### Table of effective hole mass, minimum direct gap and volume per atom for crystals of space group I4mm

The following table gives the effective hole mass, minimum direct gap and volume per atom for 6 crystals of space group I4mm. The values are results of PBEsol calculations run in VASP.

```
crystal	hole mass (mₑ)	minimum direct gap (eV)	volume per atom (Å³)
Ba4BiPO	0.222	0.47	33.74
HfSnPb3O7	0.792	2.05	14.71
LaScPbO4	0.857	2.07	14.55
Sr3HfGeO7	1.449	3.15	13.42
YMgGaO4	1.488	3.43	11.33
SrLaGaO4	2.252	3.49	13.16
```

The largest volume per atom in the table belongs to Ba4BiPO (33.74 Å³), whereas the smallest volume per atom is found for YMgGaO4 (11.33 Å³). In general, the volume per atom is smaller where the effective hole mass is larger. A counterexample is provided by SrLaGaO4 and YMgGaO4. The former has the larger effective hole mass, 2.252 mₑ as opposed to 1.488 mₑ, but the larger volume per atom, 13.16 Å³ as opposed to 11.33 Å³.